The table below lists the density of states near the Fermi level and net spin moment per atom of 7 films that contain hafnium. All values were calculated with r2SCAN in VASP 6.6.1. The structures used here come from an earlier relaxation with PBEsol.

| crystal | crystal structure | film | DOS within 0.2 eV of the Fermi level (states/eV per atom) | net moment per atom (μB) |
|---|---|---|---|---|
| HfMnAl2Ge2(100) | – | 8 Å, Hf at the surface | 0.34 | 0.438 |
| HfCoIrSi2(110) | Cmme | 9.5 Å | 0.45 | 0.118 |
| HfMnAu(001) | – | 12 Å, Mn at the surface | 0.50 | 1.592 |
| Hf3TiTa2Si4(100) | – | 14 Å, Ti at the surface | 0.53 | 0.148 |
| HfTiZn(001) | – | 11 Å, Hf at the surface | 0.67 | 0.125 |
| HfTi6In(0001) | – | 9 Å, In at the surface | 0.99 | 0.370 |
| HfTi6Al(0001) | – | 9 Å, Al at the surface | 1.00 | 0.503 |

At the upper end of the net spin moment per atom values is HfMnAu(001), with 1.592 μB. At the lower end is HfCoIrSi2(110), with 0.118 μB. No consistent pattern links the density of states near the Fermi level to the net spin moment per atom here.